Below we give the minimum direct gap and mean nearest-neighbour distance for 13 crystals that contain thallium, as calculated with LDA in SIESTA.

```
crystal                    minimum direct gap (eV)  mean nearest-neighbour distance (Å)
AlTlF4 (P4/mmm)                               4.19                                1.963
ZnTlF3 (cubic perovskite)                     3.87                                2.190
NaTlF2 (R-3m)                                 2.74                                2.407
NaTlI2 (P4/mmm)                               2.16                                3.444
LiTlI2 (P4/mmm)                               1.73                                3.371
YTlO3 (R32)                                   1.34                                2.210
InTlI2 (P4/mmm)                               1.25                                3.527
Tl4SnS4 (P-43m)                               1.00                                2.723
InTlS2 (R-3m)                                 0.97                                2.757
VTlC2 (R3m)                                   0.63                                1.953
Ti2Tl2AsPSe10 (Cm)                            0.52                                2.447
GaTlS2 (P-6m2)                                0.25                                2.469
TlBiTe2 (R-3m)                                0.18                                3.179
```

The largest mean nearest-neighbour distance belongs to InTlI2 (3.527 Å) and the smallest mean nearest-neighbour distance to VTlC2 (1.953 Å). In this set, the mean nearest-neighbour distance does not follow the minimum direct gap in any evident way.